Tabulated are calculated maximum atomic spin moment, mean nearest-neighbour distance, surface energy and work function (r2SCAN, the unnamed code) for 6 films that contain platinum.

| crystal | crystal structure | film | max. spin moment of an atom (μB) | mean nearest-neighbour distance (Å) | surface energy (J/m²) | work function (eV) |
|---|---|---|---|---|---|---|
| Ni4PdPt2(11-20) | R3m | 5.3 Å | 1.272 | 2.46 | 2.06 | 4.727 |
| Co3Ni2Pt(001) | I4_1/amd | 21.0 Å | 2.190 | 2.48 | 2.56 | 4.570 |
| Fe3Pt(311) | Cu3Au type | 5.5 Å | 3.305 | 2.52 | 2.26 | 4.344 |
| VPt3(111) | Cu3Au type | 13.6 Å | 1.837 | 2.69 | 1.92 | 5.182 |
| MnPt3(111) | Cu3Au type | 9.1 Å | 4.245 | 2.73 | 1.79 | 5.109 |
| GdPt3(111) | Cu3Au type | 7.1 Å | 7.046 | 2.87 | 1.63 | 4.368 |

Crystals with a larger mean nearest-neighbour distance mostly have a larger maximum atomic spin moment as well. VPt3(111) and Co3Ni2Pt(001) run against this trend. The mean nearest-neighbour distance of VPt3(111) is larger (2.69 Å against 2.48 Å), but its maximum atomic spin moment is smaller (1.837 μB against 2.190 μB). The maximum atomic spin moment ranges from 1.272 μB for Ni4PdPt2(11-20) to 7.046 μB for GdPt3(111).